We calculated Debye temperature and bulk modulus for 12 crystals that contain indium with SevenNet-0+D3(BJ), running SevenNet 0.13.0. The values follow. These calculations do not show whether all of these crystals can be made, and some exist only on paper.

| crystal | structure | elastic Debye temperature (K) | bulk modulus (GPa) |
|---|---|---|---|
| Al2InSb3 | Imm2 | 186 | 50.2 |
| Al2InAs3 | Imm2 | 271 | 62.9 |
| AlInCu2O4 | P2/m | 390 | 148.4 |
| Y2InN3 | Immm | 465 | 151.5 |
| AlGa2InO6 | P-3m1 | 510 | 185.6 |
| AlGa3In2N6 | P31m | 510 | 172.0 |
| Al2GaInO6 | Cm | 518 | 152.2 |
| In4SiGe3O14 | R-3m | 534 | 213.2 |
| ScAl2InO6 | R3 | 649 | 179.5 |
| Al3InO6 | R3 | 699 | 201.2 |
| Al2InN3 | Immm | 702 | 197.0 |
| ScAl6InN8 | R-3m | 833 | 221.8 |

Debye temperature and bulk modulus tend to rise together in this table. An exception is Al2InN3. Its Debye temperature, 702 K, is higher than that of In4SiGe3O14, 534 K, but its bulk modulus, 197.0 GPa, is lower than the 213.2 GPa of In4SiGe3O14.